# Calculated values of longitudinal speed of sound, elastic constant C12 and elastic constant C44 for crystals that contain phosphorus

The table below gives the longitudinal speed of sound, elastic constant C12 and elastic constant C44 for 10 crystals that contain phosphorus. All values were obtained from GFN1-xTB calculations carried out in tblite.

```
crystal     structure  longitudinal speed of sound (km/s)  C12 (GPa)  C44 (GPa)
B4SbP3          P-43m                                8.58       89.8        136
AlB3AsP3         P3m1                                8.34       56.1         56
In4P3N          P-43m                                4.55       55.2         30
Al3GaIn2P6       P3m1                                5.77       50.1         25
Al7As6P            R3                                5.40       48.8         26
Al2GaIn2P5        R3m                                5.56       48.8         27
GaInAsP          P3m1                                4.51       46.4         22
In7As6P            R3                                3.65       45.6         12
Ga2In3As4P        R3m                                3.93       43.7         10
GaInAsP         P-4m2                                4.54       38.5         32
```

In general, the longitudinal speed of sound increases with the elastic constant C12, so that a higher elastic constant C12 mostly goes along with a higher longitudinal speed of sound. Comparing In4P3N and Al2GaIn2P5 shows a deviation from this behaviour, since In4P3N combines a higher elastic constant C12 (55.2 GPa against 48.8 GPa) with a longitudinal speed of sound that is lower (4.55 km/s against 5.56 km/s). Averaged over the 7 crystals that contain indium, the elastic constant C12 is 46.9 GPa, against 64.9 GPa for the others.